Minimum direct gap and effective hole mass of crystals that contain scandium

For 10 crystals that contain scandium, the minimum direct gap and effective hole mass were calculated with r2SCAN using VASP. The results are given in the table. The structures used in these calculations had previously been relaxed with PBEsol. The mean atomic mass is not a calculated result but follows directly from the chemical formula.

| crystal | structure | minimum direct gap (eV) | mean atomic mass (u) | hole mass (mₑ) |
|---|---|---|---|---|
| Sc2AlGaN4 | Imm2 | 1.2 | 30.33 | 0.4 |
| LaSc2AlO6 | P-3m1 | 3.7 | 35.18 | 1.3 |
| LuScSi2O7 | C2 | 5.5 | 35.28 | 2.8 |
| Sc5InN6 | P2/m | 0.9 | 35.30 | 0.5 |
| Sc2GaInO6 | P-3m1 | 2.7 | 37.04 | 0.8 |
| Sc2Zn2CdO6 | R3m | 1.9 | 39.01 | 1.2 |
| YScN2 | P2/m | 0.4 | 40.47 | 0.4 |
| KScSn2O6 | P4/mmm | 2.8 | 41.75 | 1.4 |
| YSc3In3N7 | R3m | 2.0 | 47.59 | 0.4 |
| ScGaBi2O6 | R-3 | 3.2 | 62.86 | 1.7 |

In general, the effective hole mass is larger where the minimum direct gap is larger. An exception is YSc3In3N7: its minimum direct gap is larger than that of Sc5InN6 (2.0 eV against 0.9 eV), yet its effective hole mass is smaller (0.4 mₑ against 0.5 mₑ). The mean minimum direct gap is 3.3 eV over the 6 entries that contain oxygen and 1.1 eV over all other entries.